## Calculated density of states near the Fermi level and work function for films with (111) faces

The table below lists the density of states near the Fermi level and work function of 12 films with (111) faces, all calculated with r2SCAN in VASP. The crystal structures had been relaxed beforehand with PBEsol.

| crystal | crystal structure | film | DOS within 0.2 eV of the Fermi level (states/eV per atom) | work function (eV) |
|---|---|---|---|---|
| Sc3Sn(111) | Cu3Au type | 10.3 Å | 1.748 | 3.75 |
| TaRu3(111) | Cu3Au type | 4.5 Å | 1.095 | 4.71 |
| Ta6Au(111) | – | 13 Å, Au at the surface | 1.173 | 4.57 |
| Mg3Sc(111) | Cu3Au type | 10.3 Å | 0.880 | 3.73 |
| TiPt3(111) | – | 9 Å, Pt at the surface | 0.463 | 5.30 |
| W(111) | Pm-3n | 6.9 Å | 0.901 | 4.42 |
| MnCr6(111) | – | 11 Å, Mn at the surface | 0.734 | 4.46 |
| Ni(111) | fcc | 10.0 Å | 1.071 | 4.87 |
| NiCu3(111) | Cu3Au type | 8.2 Å | 0.459 | 4.86 |
| ScIn3(111) | Cu3Au type | 12.9 Å | 0.496 | 4.11 |
| Pd(111) | fcc | 6.7 Å | 2.237 | 5.23 |
| Fe3Pt(111) | Cu3Au type | 8.5 Å | 1.109 | 5.00 |

Of the crystals listed, Pd(111) has the highest density of states near the Fermi level, at 2.237 states/eV per atom, whilst NiCu3(111) has the lowest, at 0.459 states/eV per atom. In this table there is no clear relation between density of states near the Fermi level and work function.